## Gap between filled and empty levels and maximum atomic spin moment for a set of fluorine-doped crystals

Below are gap between filled and empty levels and maximum atomic spin moment of 11 fluorine-doped crystals. They come from HSE06@PBE calculations run in GPAW. The crystal structures were relaxed beforehand with r2SCAN.

```
crystal	crystal structure	defect	gap between filled and empty levels (eV)	max. spin moment of an atom (μB)
NaIO4	I4_1/a	F-doped, cell of 24 atoms	1.54	0.15
Na4SeSO8	F222	F-doped, cell of 28 atoms	2.07	0.16
CaSeO4	I4_1/a	F-doped, cell of 24 atoms	1.82	0.16
SbAsO4	–	F-doped, sheet, cell of 24 atoms	1.99	0.20
Li2GeO3	Cmc2_1	F-doped, cell of 36 atoms	1.59	0.21
NaNO2	Imm2	F-doped, cell of 32 atoms	2.99	0.27
CaCO3	R-3c	F-doped, cell of 40 atoms	1.92	0.27
Li3PO4	Pmn2_1	F-doped, cell of 32 atoms	2.78	0.27
SiO2	P3_221	F-doped, cell of 27 atoms	2.91	0.29
Na2MoO4	spinel	F-doped, cell of 28 atoms	2.20	0.67
Ba3SrMo4O16	P1	F-doped, cell of 48 atoms	2.08	0.69
```

The largest gap between filled and empty levels belongs to F-doped NaNO2. The smallest belongs to F-doped NaIO4. The gap between filled and empty levels and the maximum atomic spin moment tend to rise together. The tendency does not hold for F-doped NaNO2 and F-doped Ba3SrMo4O16. F-doped NaNO2 has a larger gap between filled and empty levels (2.99 eV vs. 2.08 eV). Its maximum atomic spin moment is nonetheless smaller (0.27 μB vs. 0.69 μB). F-doped Na4SeSO8 and F-doped Ba3SrMo4O16 have nearly the same gap between filled and empty levels, 2.07 eV and 2.08 eV. Their maximum atomic spin moment differs clearly: 0.16 μB against 0.69 μB.